# Crystals of space group P1: band gap, density and volume per atom

This table contains 15 crystals of space group P1 with their band gap, density and volume per atom, calculated with PBE in VASP 6.6.1. The mean atomic mass listed for each crystal follows directly from its formula.

```
crystal         band gap (eV)  mean atomic mass (u)  density (g/cm³)  volume per atom (Å³)
Li2Al2Si3GeO12            4.5                    21              3.4                10.310
ZrTi2Si3O12               4.0                    26              2.5                17.110
ZrSi4GeN8                 2.3                    28              4.2                10.950
MgMo2P2O10                0.3                    29              3.8                12.700
Si5Ge7N16                 3.0                    31              4.4                11.843
ScAlGaBP4                 0.8                    35              3.0                19.298
Cs4Na3LiSi2O8             3.3                    44              4.0                18.255
Co2Ni2SiGe3               0.0                    60              7.6                13.105
Hf3WO8                    0.0                    71             10.3                11.421
ScAgTeS                   1.2                    78              4.5                28.899
TaNb3As3P                 0.0                    89              8.6                17.253
GeSnTeSe                  0.2                    99              5.6                29.536
AlGaIn2Sb4                0.0                   102              5.1                33.209
TlAgTeS                   0.0                   118              6.3                31.107
PdPt3Bi3Sb5               0.0                   161             10.8                24.602
```

Among the crystals listed, density is highest for PdPt3Bi3Sb5 and lowest for ZrTi2Si3O12, with 10.8 g/cm³ and 2.5 g/cm³ respectively. The data show a general tendency for band gap to fall as density rises. One exception: density is 4.4 g/cm³ for Si5Ge7N16 and 3.8 g/cm³ for MgMo2P2O10, while band gap is 3.0 eV for Si5Ge7N16 and 0.3 eV for MgMo2P2O10, so the band gap of Si5Ge7N16 is larger despite its higher density. With PBE, calculated band gaps tend to be smaller than those measured. Volumes from PBE tend to be slightly above measured values, so the densities are slightly low.